The values of Debye temperature, bulk modulus and lattice parameter a shown here for 9 crystals of space group Pm-3m that contain carbon come from MACE-MPA-0 calculations carried out in MACE 0.3.16. The column for mean atomic mass is derived from the formula alone and is not a calculated result.

| crystal | elastic Debye temperature (K) | mean atomic mass (u) | bulk modulus (GPa) | a (Å) |
|---|---|---|---|---|
| AlCo3C | 578.81 | 43 | 217.0 | 3.7188 |
| Mn3AlC | 595.77 | 41 | 164.6 | 3.8366 |
| Mn3GaC | 525.05 | 49 | 160.4 | 3.8651 |
| Mn3InC | 462.74 | 58 | 141.0 | 3.9875 |
| Ti3AlC | 618.74 | 37 | 157.5 | 4.1530 |
| TiTa3C4 | 637.57 | 80 | 348.9 | 4.4365 |
| Sc4CN3 | 815.86 | 29 | 170.5 | 4.5780 |
| Ta4SiC3 | 540.00 | 98 | 309.8 | 4.6262 |
| Ta4Si3C | 400.23 | 103 | 189.4 | 4.9147 |

Crystals with a higher mean atomic mass mostly show a lower Debye temperature, with some exceptions. Comparing TiTa3C4 and AlCo3C shows an exception. The mean atomic mass is higher for TiTa3C4 (80 u) than for AlCo3C (43 u). The Debye temperature, however, is higher for TiTa3C4 (637.57 K) than for AlCo3C (578.81 K). Another counter-example: although Ta4SiC3 has a higher mean atomic mass than Mn3InC (98 u and 58 u respectively), its Debye temperature is higher, at 540.00 K compared with 462.74 K. The Debye temperature is highest for Sc4CN3 and lowest for Ta4Si3C, at 815.86 K and 400.23 K respectively.